We calculated the density, mean nearest-neighbour distance and formation energy of 10 crystals of four elements. The method was LDA, and the program was VASP. The results are in the table. The mean atomic mass in the table followed directly from each formula.

```
crystal,structure,density (g/cm³),mean atomic mass (u),mean nearest-neighbour distance (Å),formation energy (eV/atom)
RbHg2AsSe,I-4m2,6.583,128.11,2.730,-0.2948
TaNbW2Mo2,Amm2,14.540,138.91,2.703,-0.0794
TaNbW2Mo2,Aem2,14.543,138.91,2.700,-0.0820
K2SnAs2S6,P-3,3.368,49.01,2.449,-0.7059
LiCoIrSi,F-43m,10.983,71.54,2.413,-0.6273
TiNi2PtSi4,Pm,7.380,59.08,2.363,-0.5119
Ta6AlSiB4,C2/m,12.124,98.67,2.301,-0.4581
Zn2GeSe2S2,P-42m,4.711,60.78,2.300,-0.5677
Sr2ZrHfO6,P4/mmm,6.596,54.09,2.206,-3.7150
TiSnPb2O6,I4/m,9.048,67.70,2.086,-2.2110
```

Mean nearest-neighbour distance and formation energy tended to rise together. A larger mean nearest-neighbour distance usually came with a higher formation energy. Compare K2SnAs2S6 with Ta6AlSiB4. The mean nearest-neighbour distance of K2SnAs2S6 was 2.449 Å, that of Ta6AlSiB4 was 2.301 Å. The formation energy came to -0.7059 eV/atom and -0.4581 eV/atom. So the formation energy of K2SnAs2S6 was lower, against the tendency. The mean nearest-neighbour distance ranged from 2.086 Å for TiSnPb2O6 to 2.730 Å for RbHg2AsSe.